# Calculated values: work function and density of states near the Fermi level of films with (110) faces

Calculations with PBE in CP2K 2026.2 supplied the work function and density of states near the Fermi level of the 7 films with (110) faces shown in the table. All structures had been relaxed with PBEsol prior to the calculations reported here.

| crystal | crystal structure | film | work function (eV) | DOS within 0.2 eV of the Fermi level (states/eV per atom) |
|---|---|---|---|---|
| ZrHf4C5(110) | C2/m | 6.2 Å | 3.6 | 0.253 |
| Li2GaPt(110) | F-43m | 8.5 Å | 3.9 | 0.377 |
| TiIn(110) | P4/mmm | 6.3 Å | 4.1 | 1.427 |
| TiTaRu2(110) | P4/mmm | 4.3 Å | 4.4 | 0.782 |
| Ti(110) | fcc | 17.2 Å | 3.1 | 1.581 |
| VZn2Au(110) | P4/mmm | 5.8 Å | 4.6 | 0.570 |
| ZnGaNi2(110) | P4/mmm | 4.0 Å | 4.7 | 0.682 |

Of all entries, the highest density of states near the Fermi level belongs to Ti(110) (1.581 states/eV per atom) and the lowest density of states near the Fermi level to ZrHf4C5(110) (0.253 states/eV per atom). Across the table, the density of states near the Fermi level and the work function vary without a recognizable connection. A mean density of states near the Fermi level of 1.263 states/eV per atom applies to the 3 crystals that contain titanium, while the rest average 0.471 states/eV per atom.